**Computed surface energy and band gap of films with (11-20) faces that contain sulfur**

This entry records surface energy and band gap of 8 films with (11-20) faces that contain sulfur. The values were calculated with HSE06, using VASP.

<table>
<tr><th>crystal</th><th>crystal structure</th><th>film</th><th>surface energy (J/m²)</th><th>band gap (eV)</th></tr>
<tr><td>MgS(11-20)</td><td>wurtzite</td><td>14.1 Å</td><td>0.59</td><td>4.53</td></tr>
<tr><td>Zn3HgS4(11-20)</td><td>P3m1</td><td>9.6 Å</td><td>0.31</td><td>2.68</td></tr>
<tr><td>Zn2Cd3Te3S2(11-20)</td><td>R3m</td><td>8.5 Å</td><td>0.15</td><td>2.36</td></tr>
<tr><td>CaCu2S2(11-20)</td><td>P-3m1</td><td>15.4 Å</td><td>0.61</td><td>2.29</td></tr>
<tr><td>ZnAlPS(11-20)</td><td>R3m</td><td>5.7 Å</td><td>0.77</td><td>1.98</td></tr>
<tr><td>Ga4CdSb4S(11-20)</td><td>R3m</td><td>4.3 Å</td><td>0.39</td><td>1.81</td></tr>
<tr><td>ScInS2(11-20)</td><td>P6_3/mmc</td><td>9.2 Å</td><td>0.58</td><td>1.80</td></tr>
<tr><td>In2S3(11-20)</td><td>R-3c</td><td>9.9 Å</td><td>0.48</td><td>1.53</td></tr>
</table>

No clear relation between band gap and surface energy was found in this table. The surface energy ranged from 0.15 J/m² for Zn2Cd3Te3S2(11-20) to 0.77 J/m² for ZnAlPS(11-20).